I ran r2SCAN calculations in the unnamed plane-wave code for 9 films with (10-10) faces that contain nickel. The table gives their work function and density of states near the Fermi level. The structures were not relaxed with the method used here. That step was done with PBEsol.

```
crystal              crystal structure                     film  work function (eV)  DOS within 0.2 eV of the Fermi level (states/eV per atom)
Al4NiIr2Ru(10-10)                 R-3m                    6.0 Å               4.629                                                        0.4
Mg3NiO4(10-10)                       –  12 Å, Ni at the surface               5.479                                                        0.2
Ni(10-10)                          hcp                   16.9 Å               4.773                                                        1.5
FeNi(10-10)                       R-3m                    5.7 Å               4.571                                                        0.9
Ni3C(10-10)                       R-3c                    3.9 Å               4.868                                                        1.0
NiPd(10-10)                       R-3m                    6.1 Å               4.753                                                        0.8
Mn5Ni2Pd3Ge5(10-10)                  –  10 Å, Ni at the surface               4.479                                                        0.4
Ni6Ge2P(10-10)                   P-62m                   21.2 Å               4.835                                                        0.3
TiGaNi(10-10)                    P-62m                   11.6 Å               4.313                                                        0.8
```

There is no clear link between density of states near the Fermi level and work function among these crystals. Mg3NiO4(10-10) has the largest work function in the table, at 5.479 eV. TiGaNi(10-10) has the smallest, at 4.313 eV.